The table lists the formation energy and volume per atom of 12 crystals of space group P3m1, calculated with PBE+D3(BJ) in SIESTA.

```
crystal      formation energy (eV/atom)  volume per atom (Å³)
Ga2In2TeSe3                     -0.4298                  28.3
Al4Te2SeS                       -0.5272                  26.7
MgSiN2                          -1.0484                  11.0
MgSnN2                          -0.4383                  14.5
Ga4Te2SeS                       -0.4635                  26.6
Ga3InTe4                        -0.3009                  31.1
Ga3InSe4                        -0.5474                  25.7
CdHgTeSe                        -0.2877                  32.2
MgGeN2                          -0.5576                  12.3
CdHgS2                          -0.5046                  26.0
ZnS                             -0.8691                  19.8
GaIn2SbP2                       -0.1331                  27.1
```

Of all entries, CdHgTeSe has the largest volume per atom, at 32.2 Å³, while MgSiN2 has the smallest, at 11.0 Å³. Crystals with a larger volume per atom mostly have a higher formation energy as well.

Al4Te2SeS goes against this: its volume per atom is larger than that of MgSnN2 (26.7 Å³ against 14.5 Å³), yet its formation energy is lower (-0.5272 eV/atom against -0.4383 eV/atom). Replacing one element by the next in its group raises the volume per atom each time: MgSiN2 11.0 Å³, MgGeN2 12.3 Å³, MgSnN2 14.5 Å³. The volume per atom hardly separates Al4Te2SeS (26.7 Å³) from GaIn2SbP2 (27.1 Å³), but the formation energy does: -0.5272 eV/atom against -0.1331 eV/atom.